Here are 7 point defects in crystals that contain antimony with their change in volume per atom and distance to the site's neighbours, calculated with r2SCAN using VASP 6.6.1.

```
crystal    crystal structure                      defect  change in volume (%)  mean distance to neighbours (Å)
TiSb2                 I4/mcm  Cd-doped, cell of 24 atoms                 0.058                           3.0150
AlInSbAs                 R3m  Zn-doped, cell of 32 atoms                -1.861                           2.5588
Al5GaSb6                P3m1  Sn-doped, cell of 36 atoms                 1.685                           2.8706
LaPd2Sb2              P4/nmm                      25% Li                 0.512                           2.7150
In4CdSb4S                R3m  Te-doped, cell of 30 atoms                 0.814                           2.9266
AlInSbP                  R3m  Ge-doped, cell of 28 atoms                -1.675                           2.5026
SrCuSb              P6_3/mmc   S-doped, cell of 24 atoms                -2.215                           2.4851
```

In terms of distance to the site's neighbours, the range runs from 2.4851 Å for S-doped SrCuSb up to 3.0150 Å for Cd-doped TiSb2. There is a tendency for a larger change in volume per atom to come with a larger distance to the site's neighbours. Sn-doped Al5GaSb6 and Cd-doped TiSb2 go the other way. The change in volume per atom is 1.685 % for Sn-doped Al5GaSb6 and 0.058 % for Cd-doped TiSb2, so larger for Sn-doped Al5GaSb6, but the distance to the site's neighbours of Sn-doped Al5GaSb6 is smaller, 2.8706 Å against 3.0150 Å.